Below are the calculated volume per atom and Poisson's ratio of 16 crystals of four elements. The calculations used MACE-MPA-0+D3(BJ) as implemented in MACE.

\begin{tabular}{lrr}
\hline
crystal & volume per atom (Å³) & Poisson's ratio \\
\hline
BiSb3Te4Se2 (Pm) & 30.480 & 0.2757 \\
GaIn4SbAs4 (Imm2) & 28.633 & 0.3293 \\
AlGaSeS (P3m1) & 23.308 & 0.2280 \\
AlGaIn2S6 (P-6m2) & 20.592 & 0.3429 \\
RbLiNb2O6 (R3) & 16.082 & 0.2655 \\
K3Ca2SbO6 (Fddd) & 14.977 & 0.2406 \\
Mg2ZnCd5O8 (Pm) & 14.717 & 0.3969 \\
Cs2TaNbO6 (P4/mmm) & 14.211 & 0.2352 \\
Sc2InCu3O6 (C2/m) & 13.260 & 0.3726 \\
LuV2BiO8 (I-4) & 12.205 & 0.3362 \\
Y2Sc3GaN6 (Cm) & 12.122 & 0.2372 \\
AlInCu2O4 (C2/m) & 12.024 & 0.3460 \\
HfGe5N4O6 (Cm) & 11.459 & 0.3046 \\
AlGaCu2O4 (C2/m) & 10.617 & 0.3251 \\
LuYAl2O6 (Imm2) & 10.015 & 0.2966 \\
LuScAl2O6 (R3) & 9.921 & 0.2453 \\
\hline
\end{tabular}

Among these crystals, Mg2ZnCd5O8 has the highest Poisson's ratio, 0.3969, and AlGaSeS has the lowest, 0.2280. Sorting the crystals by Poisson's ratio does not bring any clear order into their volumes per atom. AlGaIn2S6 and LuV2BiO8 have nearly the same Poisson's ratio (0.3429 and 0.3362), yet their volumes per atom differ clearly: 20.592 Å³ and 12.205 Å³. Of the crystals in the table, 4 contain indium. Their mean Poisson's ratio is 0.3477, against 0.2822 for the others.